### Crystals that contain sodium, mean nearest-neighbour distance and effective electron mass

For 12 crystals that contain sodium, mean nearest-neighbour distance and effective electron mass were calculated with PBE in CP2K, and the table gives the results.

| crystal | structure | mean nearest-neighbour distance (Å) | electron mass (mₑ) |
|---|---|---|---|
| Na2Se | antifluorite | 2.990 | 0.224 |
| NaAgSe | I4/mmm | 2.636 | 0.348 |
| Na8HfO6 | R-3 | 2.248 | 0.361 |
| Na3ICl2 | P-3m1 | 2.957 | 0.367 |
| NaAlO2 | P4_12_12 | 1.912 | 0.425 |
| NaSr3BiO6 | R-3c | 2.289 | 0.435 |
| Na2ZrAlBO6 | R3m | 1.787 | 0.490 |
| Na2HgO2 | I4/mmm | 2.154 | 0.533 |
| NaLuC4 | Cm | 1.679 | 0.997 |
| Na2MgC2O6 | R-3 | 1.567 | 1.173 |
| Na3NbO8 | I-42m | 1.782 | 1.725 |
| Na2NiO2 | I4/mmm | 1.968 | 2.630 |

Where the effective electron mass is larger, the mean nearest-neighbour distance is mostly smaller. Na2NiO2 and NaLuC4 go against this tendency. The effective electron mass of Na2NiO2 is 2.630 mₑ and that of NaLuC4 is 0.997 mₑ, but the mean nearest-neighbour distance of Na2NiO2, 1.968 Å, is larger than that of NaLuC4, 1.679 Å. Na8HfO6 and Na3ICl2 match in effective electron mass (0.361 mₑ against 0.367 mₑ) but not in mean nearest-neighbour distance (2.248 Å against 2.957 Å).